**Mean nearest-neighbour distance and surface energy, films with (111) faces**

The table lists mean nearest-neighbour distance and surface energy for 7 films with (111) faces. All values are calculated with PET-MAD-S 1.6 in UPET.

```json
[
  {"crystal": "Mg3Sc(111)", "crystal structure": "Cu3Au type", "film": "10.3 Å", "mean nearest-neighbour distance (Å)": 3.111, "surface energy (J/m²)": 0.91},
  {"crystal": "CuAu3(111)", "crystal structure": "Cu3Au type", "film": "9.2 Å", "mean nearest-neighbour distance (Å)": 2.779, "surface energy (J/m²)": 0.97},
  {"crystal": "Ru(111)", "crystal structure": "fcc", "film": "8.8 Å", "mean nearest-neighbour distance (Å)": 2.574, "surface energy (J/m²)": 2.32},
  {"crystal": "Cu2O(111)", "crystal structure": "Pn-3m", "film": "9.8 Å", "mean nearest-neighbour distance (Å)": 1.830, "surface energy (J/m²)": 0.98},
  {"crystal": "Ac3La(111)", "crystal structure": "Cu3Au type", "film": "9.4 Å", "mean nearest-neighbour distance (Å)": 3.829, "surface energy (J/m²)": 0.62},
  {"crystal": "Cu3Pt(111)", "crystal structure": "Cu3Au type", "film": "10.8 Å", "mean nearest-neighbour distance (Å)": 2.579, "surface energy (J/m²)": 1.70},
  {"crystal": "LiAl3(111)", "crystal structure": "Cu3Au type", "film": "7.0 Å", "mean nearest-neighbour distance (Å)": 2.815, "surface energy (J/m²)": 0.82}
]
```

Mean nearest-neighbour distance tends to fall as surface energy rises in this table. Against the trend, Mg3Sc(111) has a higher surface energy than LiAl3(111), 0.91 J/m² against 0.82 J/m², while its mean nearest-neighbour distance of 3.111 Å is larger than the 2.815 Å of LiAl3(111). For CuAu3(111) and Cu2O(111), surface energy is nearly equal at 0.97 J/m² and 0.98 J/m², yet mean nearest-neighbour distance is 2.779 Å and 1.830 Å. Mean nearest-neighbour distance ranges from 1.830 Å for Cu2O(111) to 3.829 Å for Ac3La(111).